# Calculated formation energy, band gap, density and volume per atom of crystals of space group P-42_1m

Using VASP 6.6.1 at the PBE level, we obtain the formation energy, band gap, density and volume per atom for 15 crystals of space group P-42_1m. The table below summarizes them.

| crystal | formation energy (eV/atom) | band gap (eV) | density (g/cm³) | volume per atom (Å³) |
|---|---|---|---|---|
| WSe3 | -0.0194 | 0.568 | 4.047 | 43.2 |
| AgInTe2 | -0.1372 | 0.000 | 6.645 | 29.9 |
| AlAgTe2 | -0.1674 | 0.000 | 6.154 | 26.3 |
| MnCu2SnSe2S2 | -0.3659 | 0.000 | 4.848 | 22.4 |
| BaLi2SnSe4 | -0.9346 | 0.000 | 3.968 | 30.6 |
| Y2Si3As4O3 | -1.3611 | 0.899 | 4.182 | 20.2 |
| MgSb2O6 | -1.6417 | 0.000 | 5.588 | 12.0 |
| VRuO4 | -1.7357 | 0.000 | 5.848 | 10.2 |
| Sc2Si3N4O3 | -1.9338 | 2.354 | 3.439 | 11.2 |
| Al2TeO6 | -1.9684 | 0.000 | 4.971 | 10.3 |
| La2Si3N4O3 | -2.0966 | 2.932 | 4.897 | 13.2 |
| TlBiF4 | -2.2215 | 3.729 | 5.989 | 22.6 |
| CaHfTiPbO6 | -2.8348 | 1.941 | 7.393 | 12.8 |
| ZrSiO4 | -2.8556 | 2.734 | 4.857 | 10.4 |
| MgZnF4 | -2.9216 | 4.640 | 3.899 | 11.8 |

The volume per atom spans a range from 10.2 Å³ for VRuO4 to 43.2 Å³ for WSe3. On the whole, the formation energy grows with the volume per atom, although the trend admits exceptions. Compare TlBiF4 with MgSb2O6. The volume per atom of TlBiF4 is larger (22.6 Å³ against 12.0 Å³), while its formation energy is lower (-2.2215 eV/atom against -1.6417 eV/atom). Averaged over the 3 crystals that contain selenium, the volume per atom is 32.1 Å³. For the rest of the table it is 15.9 Å³.

As a rule, PBE yields slightly larger volumes than measurement and therefore slightly smaller densities.